# Results for films with (100) faces that contain oxygen: ionisation energy, band gap and electron affinity

Here you find 7 films with (100) faces that contain oxygen, each with its ionisation energy, band gap and electron affinity. These numbers come from revPBE calculations run in SIESTA 5.4.2. The crystal structures had been relaxed with PBEsol before these calculations.

| crystal | crystal structure | film | ionisation energy (eV) | band gap (eV) | electron affinity (eV) |
|---|---|---|---|---|---|
| HfO2(100) | P4_2/nmc | 8.9 Å | 4.8 | 3.45 | 1.349 |
| Mg2CdO3(100) | C2/m | 19.8 Å | 4.4 | 1.92 | 2.492 |
| Sr2HfSnO6(100) | I4/m | 8.5 Å | 5.5 | 2.56 | 2.963 |
| ZrO2(100) | P2_1/c | 15.2 Å | 6.9 | 3.45 | 3.454 |
| ZrTiO4(100) | C2/m | 10.1 Å | 5.5 | 1.97 | 3.545 |
| BaScIO2(100) | Cmcm | 12.1 Å | 5.6 | 1.84 | 3.799 |
| InHO2(100) | Pmn2_1 | 8.2 Å | 6.0 | 1.64 | 4.331 |

In most cases, the crystal with the larger electron affinity also has the higher ionisation energy. This does not hold for BaScIO2(100) and ZrO2(100). The electron affinity of BaScIO2(100) is larger (3.799 eV against 3.454 eV), but its ionisation energy of 5.6 eV is lower than the 6.9 eV of ZrO2(100).